Below are 10 films that contain arsenic. Their ionisation energy, mean nearest-neighbour distance, electron affinity and minimum direct gap were computed at the PBEsol level with GPAW.

```
crystal,crystal structure,film,ionisation energy (eV),mean nearest-neighbour distance (Å),electron affinity (eV),minimum direct gap (eV)
In3SbAsP(010),Imm2,8.7 Å,4.7,2.6117,4.063,0.65
GaAlAs2(11-20),R3m,16.1 Å,5.1,2.4512,4.287,1.14
AlBAs2(11-20),R3m,5.5 Å,4.3,2.0867,3.928,0.56
Al2SbAs(11-20),P3m1,6.3 Å,5.1,2.4952,4.594,0.85
Ga2InAs3(11-20),P3m1,6.2 Å,5.0,2.4848,4.746,0.64
AlInAs2(11-20),P3m1,12.4 Å,5.1,2.4921,4.036,1.15
Ga3AlAs4(11-20),P3m1,8.0 Å,5.3,2.4353,3.925,1.60
CaLiGaAs2(11-20),P3m1,8.3 Å,4.2,2.5377,3.512,0.64
CaBe2As2(11-20),P-3m1,5.8 Å,4.2,2.3641,3.485,1.11
CdSnAs2(110),I-42d,8.7 Å,4.9,2.5941,4.354,0.75
```

Next we compare the ionisation energy with the minimum direct gap. Crystals with a higher ionisation energy mostly have a larger minimum direct gap as well. An example against the trend is Ga2InAs3(11-20) compared with CaBe2As2(11-20). With 5.0 eV against 4.2 eV, Ga2InAs3(11-20) has the higher ionisation energy. Its minimum direct gap, however, is smaller: 0.64 eV against 1.11 eV.